### Table of net spin moment per atom and volume per atom for crystals that contain chromium

Calculations with PBE in VASP were carried out for 10 crystals that contain chromium, and the resulting net spin moment per atom and volume per atom are collected below.

```
crystal,net moment per atom (μB),volume per atom (Å³)
Cr3BC2 (P6_3mc),0.00,9.51
NbCr3Ni2C (Fd-3m),0.00,11.67
Ta6Cr3Fe3C2 (Imm2),0.25,13.31
BaNbCrPbO6 (F-43m),0.30,13.07
Cr4Al13Si4 (F-43m),0.08,15.43
V3Cr12Ni8B6 (Fm-3m),0.00,10.37
NaZn3CrSi (C2/m),0.00,17.86
BaCr4Bi12 (Immm),0.00,29.81
CrGaFeCu (P4mm),0.00,13.13
Cr2FeMo3B (Fd-3m),0.30,12.72
```

For BaCr4Bi12, a volume per atom of 29.81 Å³ is obtained, the largest in the table. The smallest, 9.51 Å³, is obtained for Cr3BC2. For the crystals listed, the net spin moment per atom shows no clear dependence on the volume per atom. For BaNbCrPbO6 (13.07 Å³) and CrGaFeCu (13.13 Å³), the volume per atom is nearly the same, whereas the net spin moment per atom is 0.30 μB for the former and 0.00 μB for the latter. PBE usually gives volumes slightly larger than measured, and hence densities slightly too low. Some of the crystals considered exist only on paper. Calculations of this kind do not settle whether all of them can be made.